The following table gives calculated defect formation energy and maximum shift of a host atom for 10 boron interstitials. The calculations used PET-OMat-S and were carried out in UPET.

| crystal | crystal structure | defect | defect formation energy (eV) | max. shift of a host atom (Å) |
|---|---|---|---|---|
| Hf | hcp | B interstitial, cell of 37 atoms | -0.313 | 0.1 |
| WMoN2 | P3m1 | B interstitial, cell of 37 atoms | 0.122 | 1.2 |
| WN | wurtzite | B interstitial, cell of 37 atoms | 0.291 | 1.2 |
| Co23B6 | Fm-3m | B interstitial, cell of 30 atoms | 0.757 | 0.0 |
| NiH | rock salt | B interstitial, cell of 33 atoms | 0.897 | 1.7 |
| Al5BP2N4 | P3m1 | B interstitial, cell of 37 atoms | 1.224 | 0.1 |
| TaNbC2 | P-6m2 | B interstitial, cell of 49 atoms | 2.253 | 0.5 |
| VBC | P-6m2 | B interstitial, cell of 37 atoms | 2.858 | 0.7 |
| ZrNb3C4 | R-3m | B interstitial, cell of 33 atoms | 2.956 | 0.5 |
| B6P | R-3m | B interstitial, cell of 29 atoms | 4.278 | 0.3 |

In this table, maximum shift of a host atom and defect formation energy show no clear relation to each other. Averaged over the 3 crystals that contain carbon, the defect formation energy is 2.689 eV, compared with 1.037 eV for the remaining crystals. The defect formation energy spans a range from -0.313 eV for the B interstitial in Hf up to 4.278 eV for the B interstitial in B6P. Each defect is taken as neutral, and its energy is given for exchange of atoms with the pure elements.